Calculated minimum optical phonon frequency, volume per atom and product of resistivity and mean free path for 9 crystals with the half-Heusler structure are tabulated here. Method: PBEsol, program: VASP 6.6.1.

| crystal | min. optical phonon at Γ (cm⁻¹) | volume per atom (Å³) | resistivity × mean free path (×10⁻¹⁶ Ω m²) |
|---|---|---|---|
| ZnNiSb | 145.7 | 16.7 | 9.8 |
| LuHgSn | 105.9 | 26.0 | 12.3 |
| MgNiBi | 157.0 | 19.7 | 11.3 |
| MgInGe | 125.8 | 23.8 | 8.8 |
| TaNiSi | 239.2 | 14.7 | 9.2 |
| MnPtSb | 169.2 | 19.3 | 17.9 |
| InAgAu | 109.4 | 21.5 | 9.2 |
| CoNiSi | 241.9 | 12.3 | 9.5 |
| InAuPd | 114.2 | 20.3 | 8.7 |

As a rule, though not without exceptions, a crystal with a higher minimum optical phonon frequency has a smaller volume per atom. The comparison between MgNiBi and ZnNiSb breaks the pattern. The minimum optical phonon frequency is 157.0 cm⁻¹ for MgNiBi and 145.7 cm⁻¹ for ZnNiSb, but the volume per atom of MgNiBi, 19.7 Å³, is larger than the 16.7 Å³ found for ZnNiSb. Of the entries, 4 contain nickel. Their minimum optical phonon frequency averages 195.9 cm⁻¹, that of the others 124.9 cm⁻¹.